Computed change in volume per atom and distance to the site's neighbours across point defects in crystals that contain sulfur

We report the change in volume per atom and distance to the site's neighbours of 7 point defects in crystals that contain sulfur, calculated at the PBE+D3(BJ) level with VASP 6.6.1.

| crystal | crystal structure | defect | change in volume (%) | mean distance to neighbours (Å) |
|---|---|---|---|---|
| NbMo3S8 | Pmm2 | V-doped, cell of 24 atoms | -0.5 | 2.3551 |
| NbWSe2S2 | P3m1 | 12.5% Cl | -0.5 | 2.5387 |
| ZrSnS4 | P3m1 | 2.78% Sb | 0.4 | 3.0097 |
| TaMoS4 | P-6m2 | 6.25% As | 0.4 | 2.6391 |
| TaMoSe2S2 | P-6m2 | 11.1% Sb | 0.8 | 2.6911 |
| Sn4Se7S | P3m1 | I-doped, cell of 36 atoms | 2.3 | 3.0792 |
| VSn4Se5S5 | Cm | 20% Cl | 2.6 | 2.6805 |

The data show a tendency for distance to the site's neighbours to be larger where change in volume per atom is larger. For VSn4Se5S5 with 20% Cl and ZrSnS4 with 2.78% Sb, the trend is reversed: 2.6 % against 0.4 % in change in volume per atom, but 2.6805 Å against 3.0097 Å in distance to the site's neighbours, so the distance to the site's neighbours of VSn4Se5S5 with 20% Cl is smaller.